The table below lists the band gaps I have calculated so far for 12 crystals that contain gallium, using PBEsol in SIESTA. The crystal structures used here had already been relaxed with PBE before I ran these calculations. The column of mean atomic mass is derived from the formula of each crystal rather than calculated.

| crystal | structure | mean atomic mass (u) | band gap (eV) |
|---|---|---|---|
| GaFe2Co3 | P4/mmm | 60 | 0.000 |
| GaBi | P4/nmm | 139 | 0.000 |
| Sc2Zr2GaIn | P-6m2 | 76 | 0.000 |
| Zr4GaIn | P-6m2 | 92 | 0.000 |
| Ga3InSb2As2 | P3m1 | 90 | 0.000 |
| LiGaInCuO4 | P3m1 | 40 | 0.177 |
| Sc2AlGa2N5 | I4mm | 33 | 0.285 |
| AlGa2As3 | P3m1 | 65 | 0.514 |
| YGa2N3 | Immm | 45 | 0.719 |
| AlGa5P6 | P3m1 | 47 | 1.322 |
| GaP | zinc blende | 50 | 1.536 |
| GaHO2 | Pnma | 26 | 3.142 |

- I see a general tendency for a larger band gap to go with a lower mean atomic mass.
- I note an exception in GaP compared with Sc2AlGa2N5: its band gap is larger (1.536 eV versus 0.285 eV), while its mean atomic mass is higher (50 u versus 33 u).
- Among the crystals that contain indium, 4 in all, the band gap averages 0.044 eV, against 0.940 eV for the others.

Calculations of this kind do not show whether all of these crystals can be made, and some of them exist only on paper.